### Maximum shift of a host atom, maximum gap near the Fermi level and outward shift of the neighbours for point defects in crystals that contain magnesium

Each of the 11 point defects in crystals that contain magnesium below appears with its maximum shift of a host atom, maximum gap near the Fermi level and outward shift of the neighbours, computed with LDA in SIESTA 5.4.2.

| crystal | crystal structure | defect | max. shift of a host atom (Å) | max. gap near the Fermi level (eV) | mean outward shift of neighbours (Å) |
|---|---|---|---|---|---|
| Mg2ZnCdO4 | P3m1 | Zn vacancy, cell of 31 atoms | 0.20 | 1.111 | 0.15 |
| MgZn2O3 | Cmc2_1 | O vacancy (site 2 of 3), cell of 23 atoms | 0.29 | 1.697 | -0.13 |
| MgSe | rock salt | Se vacancy, cell of 31 atoms | 0.32 | 0.818 | -0.12 |
| MgZnCdTe3 | P3m1 | Cd vacancy, cell of 23 atoms | 0.34 | 1.142 | -0.33 |
| MgZnO2 | Cm | Mg vacancy (site 1 of 3), cell of 23 atoms | 0.62 | 1.922 | 0.22 |
| CaMg3H8 | Immm | Mg vacancy (site 2 of 2), cell of 23 atoms | 0.80 | 1.384 | -0.17 |
| KMgF3 | cubic perovskite | Mg vacancy, cell of 39 atoms | 0.09 | 7.286 | 0.05 |
| MgHgTe2 | R3m | Hg-on-Te antisite (next to 1 Hg and 3 Mg), cell of 28 atoms | 1.50 | 0.551 | -0.16 |
| Mg8SiGe3 | Pm-3m | Mg vacancy, cell of 23 atoms | 0.12 | 0.313 | 0.03 |
| MgTe | Imm2 | Te vacancy, +0.5% biaxial strain in the (110) plane, cell of 31 atoms | 0.47 | 1.891 | -0.41 |
| Mg3Cd3Te2S4 | Pm | Te vacancy (site 1 of 2), cell of 47 atoms | 0.81 | 1.278 | -0.45 |

The maximum gap near the Fermi level ranges from 0.313 eV for the Mg vacancy in Mg8SiGe3 to 7.286 eV for the Mg vacancy in KMgF3. Between outward shift of the neighbours and maximum gap near the Fermi level, the table shows no evident trend.